The calculations covered 17 crystals that contain antimony. They were done in CP2K 2026.2 with rev-vdW-DF2. The table records the elastic constant C11, elastic constant C33 and shear modulus for each.

```
crystal     structure  C11 (GPa)  C33 (GPa)  shear modulus (GPa)
InBSbN           P3m1     155.29     202.53                42.26
CaYSbS         P4/mmm     105.16     136.11                39.51
AlGaSbAs          R3m      97.25     111.96                31.33
BaMg2Sb2        P-3m1      68.71      66.45                24.03
BaLiSb          P-6m2      65.47      62.54                21.41
ScSbTeSe2         R3m      86.53      58.36                25.00
Sb2Te2S           R3m      83.27      56.71                25.77
Sb2S3            R-3m      99.77      45.24                26.58
GeSb2Se4          R3m      87.47      43.94                24.31
Sb2Se3           R-3m      88.40      42.84                24.32
BiSbSe3           R3m      84.66      42.30                23.09
GeBiSbTe4         R3m      74.93      42.19                22.68
SnBiSbTe4         R3m      69.97      41.05                21.32
Ag2PbSbI         P3m1      42.03      40.02                 5.71
ScGe2SbTe5        R3m      66.44      38.13                15.07
K2Sn2SbP         P3m1      49.25      34.77                15.40
K2Pb2SbP         P3m1      41.64      25.87                12.35
```

InBSbN had the highest elastic constant C33 in the table, 202.53 GPa. K2Pb2SbP had the lowest, 25.87 GPa. A higher shear modulus generally went with a higher elastic constant C33. This was a tendency, not a strict rule. An exception appeared with Sb2Se3. Its shear modulus of 24.32 GPa exceeded the 21.41 GPa of BaLiSb. Its elastic constant C33 of 42.84 GPa was nonetheless lower than that of BaLiSb, which was 62.54 GPa.